## Results for crystals that contain beryllium: minimum direct gaps

We calculate minimum direct gaps for 10 crystals that contain beryllium with PBEsol+D3(BJ), running GPAW, and list the results below. We take structures that were relaxed beforehand with PBEsol, not with the method of these calculations. We take the mean atomic mass from the formula, not from the calculations.

| crystal | structure | mean atomic mass (u) | minimum direct gap (eV) |
|---|---|---|---|
| BeO | rock salt | 12.5 | 8.44 |
| BeO | wurtzite | 12.5 | 7.44 |
| LiBeP | P4/nmm | 15.6 | 1.68 |
| Be4SeS3 | P-43m | 26.4 | 4.06 |
| LiBeAs | P4/nmm | 30.3 | 1.43 |
| CaBeSeS | P3m1 | 40.0 | 1.59 |
| BeSnSeS | P3m1 | 59.7 | 1.05 |
| ZnBe3Cd2Te3Se3 | P31m | 78.1 | 1.35 |
| MgZn2BeTe4 | P3m1 | 84.3 | 1.63 |
| ZnBeCdTe3 | P3m1 | 94.9 | 1.17 |

The minimum direct gap and the mean atomic mass tend to move in opposite directions: a larger minimum direct gap usually comes with a lower mean atomic mass. Not every pair follows the pattern. For MgZn2BeTe4 and LiBeAs, the minimum direct gaps are 1.63 eV and 1.43 eV, so MgZn2BeTe4 has the larger minimum direct gap, yet the mean atomic masses are 84.3 u and 30.3 u, and the mean atomic mass of MgZn2BeTe4 is the higher one. For the minimum direct gap, BeO (rock salt) leads the table with 8.44 eV, and BeSnSeS comes last with 1.05 eV.